Calculations with SevenNet-0 in SevenNet gave the formation energy, elastic constant C33 and elastic constant C44 shown below for 10 crystals that contain oxygen.

| crystal | structure | formation energy (eV/atom) | C33 (GPa) | C44 (GPa) |
|---|---|---|---|---|
| SnO2 | P3_221 | −1.37 | 50 | 8.7 |
| Zn2Al2CdO6 | R3m | −1.99 | 283 | 35.4 |
| MgZnO2 | P3m1 | −2.07 | 180 | 43.1 |
| La5YO9 | P3m1 | −3.47 | 128 | 48.3 |
| Mg2HfGeO6 | R3 | −2.66 | 216 | 64.2 |
| Nb2SnO6 | P-3m1 | −2.14 | 210 | 65.3 |
| HfSi2SnO8 | I-4 | −2.60 | 258 | 68.2 |
| Lu2GaInO6 | P-6m2 | −2.71 | 209 | 75.5 |
| Sr2HfTiO6 | P4/mmm | −3.28 | 324 | 89.2 |
| LaScAl2O6 | P-3m1 | −3.15 | 273 | 113.7 |

Crystals with a higher elastic constant C44 mostly have a lower formation energy. The tendency does not hold for HfSi2SnO8 and La5YO9. Although HfSi2SnO8 has the higher elastic constant C44, 68.2 GPa against 48.3 GPa, its formation energy of −2.60 eV/atom is higher than the −3.47 eV/atom of La5YO9. Mean formation energy: −2.04 eV/atom for the 3 crystals that contain tin, −2.76 eV/atom for the rest.